Calculated Fermi velocity and density of states near the Fermi level of crystals of space group P3m1

This table collects calculated Fermi velocity and density of states near the Fermi level for 9 crystals of space group P3m1. The calculations were carried out in Elk 10.4.9 with PBE. The crystal structures had already been relaxed with PBEsol before these calculations were done. The mean atomic mass in the table is not a calculated result, as it follows directly from the chemical formula.

| crystal | mean Fermi velocity (×10⁵ m/s) | DOS within 0.2 eV of the Fermi level (states/eV per atom) | mean atomic mass (u) |
|---|---|---|---|
| InAu | 9.0 | 0.38 | 155.89 |
| TaNbN | 6.3 | 0.39 | 95.95 |
| HfMoC | 2.2 | 0.66 | 95.48 |
| WMoN2 | 3.7 | 0.64 | 76.95 |
| NbMoN2 | 3.2 | 0.59 | 54.22 |
| TiMoN | 4.9 | 0.40 | 52.61 |
| TiMoC | 2.1 | 0.62 | 51.94 |
| NbCrCN | 2.7 | 0.48 | 42.73 |
| ZnCuO2 | 2.1 | 0.67 | 40.23 |

Of the crystals in the table, ZnCuO2 has the highest density of states near the Fermi level (0.67 states/eV per atom) and InAu has the lowest density of states near the Fermi level (0.38 states/eV per atom). The data suggest that the Fermi velocity tends to decrease as the density of states near the Fermi level increases, even if not every crystal follows this. One exception concerns WMoN2 and NbCrCN. The density of states near the Fermi level is higher for WMoN2 (0.64 states/eV per atom) than for NbCrCN (0.48 states/eV per atom), while the Fermi velocity of WMoN2, at 3.7 ×10⁵ m/s, is higher than that of NbCrCN, at 2.7 ×10⁵ m/s.